We calculated the shear modulus and Debye temperature of 7 crystals of space group F-43m with PET-MAD-S 1.6, using UPET, and collect the results here.

| crystal | shear modulus (GPa) | elastic Debye temperature (K) |
|---|---|---|
| LaYMgOs | 20 | 188.2 |
| Cu4AuSn | 36 | 250.5 |
| LuYAgOs | 34 | 213.0 |
| HfTiAl4 | 96 | 531.0 |
| ReTeS | 41 | 257.0 |
| LuYAuOs | 37 | 204.5 |
| LuYCuOs | 37 | 228.4 |

Of all the crystals listed, HfTiAl4 has the highest shear modulus (96 GPa) and LaYMgOs the lowest (20 GPa). As a rule, the Debye temperature is higher where the shear modulus is higher, with some exceptions.

One exception is LuYAuOs, with a shear modulus of 37 GPa and a Debye temperature of 204.5 K, compared with Cu4AuSn, with a shear modulus of 36 GPa and a Debye temperature of 250.5 K. Its shear modulus is higher, but its Debye temperature is lower. Along LuYCuOs 37 GPa, LuYAgOs 34 GPa, LuYAuOs 37 GPa, where one element moves down its group, the shear modulus shows no steady trend.